# Computed mean nearest-neighbour distance and elastic constant C11 for a set of crystals of two elements

In this example, 9 crystals of two elements are compared. Their mean nearest-neighbour distance and elastic constant C11 were calculated with PBE+D3, using GPAW 26.7.0.

```
crystal     structure  mean nearest-neighbour distance (Å)  C11 (GPa)
CuBr      zinc blende                                 2.44       60.8
ZnTe         wurtzite                                 2.64       82.0
GaSb         wurtzite                                 2.67       92.1
AlSb         wurtzite                                 2.67       96.0
Mg2Ge    antifluorite                                 2.75      111.4
InS         rock salt                                 2.81       79.2
CdTe         wurtzite                                 2.82       57.5
InSb         wurtzite                                 2.83       71.2
LaSn3      Cu3Au type                                 3.37       88.2
```

Of all crystals in the table, Mg2Ge has the highest elastic constant C11, 111.4 GPa, while CdTe has the lowest elastic constant C11, 57.5 GPa. In this table, mean nearest-neighbour distance and elastic constant C11 are not related in any clear way. The series AlSb 96.0 GPa, GaSb 92.1 GPa, InSb 71.2 GPa shows what happens when one element is moved down its group of the periodic table: the elastic constant C11 decreases at every step. Clearly different values of elastic constant C11 are obtained for InS (79.2 GPa) and CdTe (57.5 GPa), even though their mean nearest-neighbour distance is nearly the same (2.81 Å and 2.82 Å).